I computed band gap and mean nearest-neighbour distance for 15 crystals of space group P3m1 that contain tellurium with r2SCAN, using GPAW. The results are in the table.

```
crystal      band gap (eV)  mean nearest-neighbour distance (Å)
ZnCd2TeSe2            1.05                                2.582
MgPbTeSe              1.04                                2.725
ZnBeHgTe3             0.98                                2.579
Zn3Cd3Te5S            0.92                                2.638
Zn3CdTeS3             0.69                                2.398
HgPbTe2               0.64                                2.916
MgSnPbTe3             0.29                                3.102
HgCdTe2               0.28                                2.838
Mn2Cd2Te3Se           0.00                                2.905
HfSi2GeTe8            0.00                                2.534
CdHgTeS               0.00                                2.625
CdHgTeSe              0.00                                2.723
Hg4Te2SeS             0.00                                2.702
Hg2TeSe               0.00                                2.729
Zn5SnTeSe5            0.00                                2.486
```

Averaged over the 5 crystals that contain zinc, the band gap is 0.73 eV. For the others it is 0.23 eV. The mean nearest-neighbour distance does not track the band gap here, as far as I can see. Some of these crystals exist only on paper. Whether all of them can be made is not something these calculations show.